This table holds calculated effective electron masses for 10 crystals of space group Pm, obtained with PBE in SIESTA. Before these calculations, the crystal structures were relaxed with PBEsol. Unlike the other columns, the mean atomic mass was fixed by the formula alone.

```
crystal,mean atomic mass (u),electron mass (mₑ)
Mg2Hg2TeSe3,101.8,0.065
GeSn2N4,52.3,0.140
Zn2Pb2Te3S,120.0,0.141
Ge5SnN8,42.4,0.215
Hf2GeN4,69.4,0.408
Si2GeN4,26.4,0.477
HfSi4GeN8,34.0,0.644
HfSi5N8,30.8,0.940
Y2GaBN4,39.3,1.007
ZrSi5N8,24.6,1.152
```

On the whole, the effective electron mass fell as the mean atomic mass rose, though not in every case. This did not hold for Y2GaBN4 and Si2GeN4. Y2GaBN4 had a higher mean atomic mass (39.3 u, against 26.4 u for Si2GeN4), and yet its effective electron mass was larger: 1.007 mₑ against 0.477 mₑ.

Averaged over the 4 crystals that contain silicon, the effective electron mass was 0.803 mₑ, compared with 0.329 mₑ for the others. The smallest effective electron mass in the table belonged to Mg2Hg2TeSe3 (0.065 mₑ), the largest to ZrSi5N8 (1.152 mₑ).